## Results for point defects in crystals that contain molybdenum: distance to the site's neighbours and change in volume per atom

The table below covers 9 point defects in crystals that contain molybdenum. Its columns give the distance to the site's neighbours and change in volume per atom. None of these values was measured. They come from LDA calculations in Quantum ESPRESSO.

```
crystal    crystal structure                     defect  mean distance to neighbours (Å)  change in volume (%)
Mo2TeSe2S               P3m1                     25% Sb                           2.9302                 5.793
Nb2W2Mo               I4/mmm                     25% Hf                           2.7891                 1.249
MoSe2               P6_3/mmc                     25% Au                           2.7450                 2.833
Mo                       bcc  W-doped, cell of 32 atoms                           2.6970                 0.083
KMo3S3                P6_3/m                    16.7% W                           2.5944                 0.223
Mo4Se5S3                  Pm                     20% As                           2.5255                -1.871
MoP                  WC type  C-doped, cell of 36 atoms                           2.3172                -1.515
Nb3MoN4                P-6m2                      25% C                           2.1591                 1.033
MoSeS                  P-6m2                      25% N                           2.0314                -4.376
```

Crystals with a larger distance to the site's neighbours tend to have a larger change in volume per atom as well. W-doped Mo and Nb3MoN4 with 25% C break the pattern. W-doped Mo has the larger distance to the site's neighbours, at 2.6970 Å against 2.1591 Å. Its change in volume per atom, 0.083 %, is smaller than the 1.033 % of Nb3MoN4 with 25% C.